Calculated phonon-limited resistivity at 300 K, shear modulus, electron–phonon coupling constant and electron mean free path at 300 K of crystals that contain aluminium

This table collects the calculated phonon-limited resistivity at 300 K, shear modulus, electron–phonon coupling constant and electron mean free path at 300 K of 8 crystals that contain aluminium. The unnamed code serves for all calculations, which use r2SCAN.

```
crystal                resistivity from phonons at 300 K (μΩ cm)  shear modulus (GPa)  electron–phonon coupling λ  electron mean free path at 300 K (nm)
AlPd (CsCl type)                                             7.3                 58.7                        0.43                                   14.5
AlAg (R-3m)                                                  6.9                 28.2                        0.39                                   14.3
Al2Pt (antifluorite)                                         6.9                 44.6                        0.43                                   13.2
Al3Rh (Cu3Au type)                                          12.0                 61.1                        0.30                                   12.2
AlCuAg (half-Heusler)                                        6.3                  9.1                        0.52                                   11.8
Al2CoAg (Heusler)                                           15.0                 48.5                        0.51                                    8.3
AlCuIr (P3m1)                                               17.0                 83.0                        0.46                                    6.9
TiAlMo2 (P4/mmm)                                            19.0                 81.1                        0.39                                    6.3
```

The shear modulus ranges from 9.1 GPa for AlCuAg to 83.0 GPa for AlCuIr. A higher phonon-limited resistivity at 300 K mostly goes with a higher shear modulus in this set. Al2CoAg and AlPd illustrate a departure: the phonon-limited resistivity at 300 K is 15.0 μΩ cm for Al2CoAg and 7.3 μΩ cm for AlPd, but the shear modulus of Al2CoAg (48.5 GPa) is lower than that of AlPd (58.7 GPa). Averaged over the 3 crystals that contain silver, the shear modulus is 28.6 GPa. The other crystals give a mean of 65.7 GPa.